## Table of volume per atom and density for crystals of three elements

The table below lists the volume per atom and density of 10 crystals of three elements, all calculated with vdW-DF-cx in VASP 6.6.1.

```
crystal,structure,volume per atom (Å³),density (g/cm³)
HgCdSe2,P-4m2,29.01,6.7
Ti3MoSi2,P-3m1,14.59,5.6
AgPd2Sn,P-6m2,19.14,9.5
NbCu3Se4,P-43m,21.99,5.7
Ti3Cu2Mo,P-3m1,14.46,7.0
SiGe5N8,R-3m,9.95,6.0
Hg2PbP2,P-4m2,23.09,9.6
InCuO2,R-3m,13.78,6.3
TaWN2,P3m1,12.31,13.2
Cu4PdSn,F-43m,13.62,9.7
```

Among these crystals, TaWN2 has the highest density, 13.2 g/cm³, and Ti3MoSi2 the lowest density, 5.6 g/cm³. For these entries, knowing the volume per atom does not allow the density to be judged in any clear way.

To obtain the density in g/cm³, the mean atomic mass in u is divided by the volume per atom in Å³ and the result is multiplied by 1.6605. For InCuO2 and Cu4PdSn, the volume per atom is nearly identical (13.78 Å³ and 13.62 Å³), whereas the density differs markedly (6.3 g/cm³ and 9.7 g/cm³).